Degree of spin polarisation near the Fermi level, density of states near the Fermi level and maximum atomic spin moment of crystals of three elements, calculated values

The table lists the degree of spin polarisation near the Fermi level, density of states near the Fermi level and maximum atomic spin moment of 10 crystals of three elements, calculated with r2SCAN+rVV10 in VASP. All calculations start from geometries previously relaxed with rVV10.

```
crystal          degree of spin polarisation (%)  DOS within 0.2 eV of the Fermi level (states/eV per atom)  max. spin moment of an atom (μB)
VSbS4 (P-6m2)                               25.4                                                      0.356                             1.244
ZrMoS4 (P2/m)                               42.0                                                      0.407                             1.356
VCrS4 (P-6m2)                               55.3                                                      0.355                             2.364
ReTeSe (P-3m1)                              73.8                                                      0.449                             1.040
ReMoTe4 (P-6m2)                             74.5                                                      0.333                             1.017
VSnS4 (C2/m)                                74.8                                                      0.469                             1.226
VPt2S6 (C2/m)                               86.3                                                      0.471                             1.282
VMoBr6 (P-31m)                              87.6                                                      0.184                             2.330
Pt2MoS6 (C2/m)                              94.8                                                      0.168                             1.686
ScVBr6 (P-31m)                             100.0                                                      0.670                             1.945
```

The density of states near the Fermi level ranges from 0.168 states/eV per atom for Pt2MoS6 to 0.670 states/eV per atom for ScVBr6. Within this set, the maximum atomic spin moment shows no consistent dependence on the density of states near the Fermi level. Averaged over the 4 crystals that contain molybdenum, the density of states near the Fermi level is 0.273 states/eV per atom. For the remaining crystals the mean is 0.462 states/eV per atom.